Calculated values of defect formation energy and maximum shift of a host atom are given below for 12 point defects in crystals that contain germanium. All calculations used PET-MAD-S 1.6 and were run in UPET 0.3.1.

| crystal | crystal structure | defect | defect formation energy (eV) | max. shift of a host atom (Å) |
|---|---|---|---|---|
| Pd5GeSn | P4/mmm | Pd vacancy (12-fold site), cell of 27 atoms | 1.038 | 0.038 |
| Si3Ge2C | Imm2 | Ge-on-Si antisite (next to 1 C), cell of 30 atoms | 0.361 | 0.062 |
| MgGeN2 | R-3m | N vacancy, cell of 27 atoms | 3.541 | 0.079 |
| Si3GeSn2C4 | Cm | Ge-on-Si antisite (next to 2 C), cell of 30 atoms | 0.785 | 0.083 |
| Ge4Te3S | Cm | Ge-on-S antisite, cell of 32 atoms | 1.431 | 0.244 |
| Si2GeC | Pmn2_1 | Si-on-C antisite, cell of 32 atoms | 0.254 | 0.297 |
| Ge3SnTe2Se2 | Pm | Sn-on-Te antisite (6-fold site), cell of 32 atoms | 1.572 | 0.323 |
| Ge7C | P3m1 | C-on-Ge antisite (site 3 of 7), cell of 32 atoms | 2.337 | 0.405 |
| Si7Ge | P-43m | Si vacancy (next to 4 Si), cell of 31 atoms | 3.849 | 0.443 |
| Ge4Sn | Imm2 | Ge vacancy (site 5 of 5), cell of 29 atoms | 2.422 | 0.458 |
| Si5GeSnC5 | Cm | Si vacancy (site 2 of 5), cell of 35 atoms | 4.444 | 0.472 |
| SiGe | Pmna | Ge interstitial, −3% biaxial strain in the (001) plane, cell of 33 atoms | 4.676 | 1.402 |

The largest maximum shift of a host atom belongs to the Ge interstitial in SiGe (1.402 Å) and the smallest to the Pd vacancy in Pd5GeSn (0.038 Å). There is a general tendency for the defect formation energy to be higher where the maximum shift of a host atom is larger. Compare the Si-on-C antisite in Si2GeC with the Pd vacancy in Pd5GeSn: maximum shift of a host atom 0.297 Å against 0.038 Å, defect formation energy 0.254 eV against 1.038 eV. Here the larger maximum shift of a host atom comes with a lower defect formation energy, contrary to the tendency. All defects are taken as neutral. Energies refer to exchange of atoms with the pure elements.